For this table I ran UPET 0.3.1 with PET-OMAD-S on 18 crystals of space group P6_3/mmc and took their volume per atom and density from the output. I added the mean atomic mass for comparison, but it comes straight from the formula rather than from the calculations.

```
crystal   volume per atom (Å³)  mean atomic mass (u)  density (g/cm³)
Ta3AlC2                   13.1                    99            12.57
Ta2PC                     13.3                   101            12.68
La2Al2I                   28.2                    92             5.40
Nb3AlC2                   13.3                    55             6.88
GaInSe3                   24.6                    84             5.69
K3P                       34.1                    37             1.80
K3Sb                      41.7                    60             2.38
C                          5.6                    12             3.54
LiBC                       7.5                    10             2.20
CsO                       24.2                    74             5.12
In                        25.6                   115             7.43
K3As                      36.5                    48             2.19
MgTe                      31.3                    76             4.03
Pt                        15.0                   195            21.53
Ta2Al3C4                  11.0                    55             8.21
Nb2AsC                    14.1                    68             8.05
Ti2SnC                    14.5                    57             6.47
ScHfSi                    18.0                    84             7.75
```

There is a loose tendency for crystals with a higher mean atomic mass to have a higher density too. La2Al2I and Ta2Al3C4 don't fit the trend. Although La2Al2I has the higher mean atomic mass (92 u versus 55 u), its density is lower: 5.40 g/cm³ against 8.21 g/cm³. La2Al2I is less dense than Ta2Al3C4 even though its atoms are heavier, because they take up more room: 28.2 Å³ per atom against 11.0 Å³. The same happens with MgTe and Nb3AlC2. The mean atomic mass is 76 u for MgTe and 55 u for Nb3AlC2, so the mean atomic mass of MgTe is higher, and still the density of MgTe (4.03 g/cm³) is lower than that of Nb3AlC2 (6.88 g/cm³). For MgTe the volume per atom is 31.3 Å³, against 13.3 Å³ for Nb3AlC2. That is what makes MgTe less dense, even with its heavier atoms. The series K3P 1.80 g/cm³, K3As 2.19 g/cm³, K3Sb 2.38 g/cm³ shows the density growing steadily as the element moves down the group.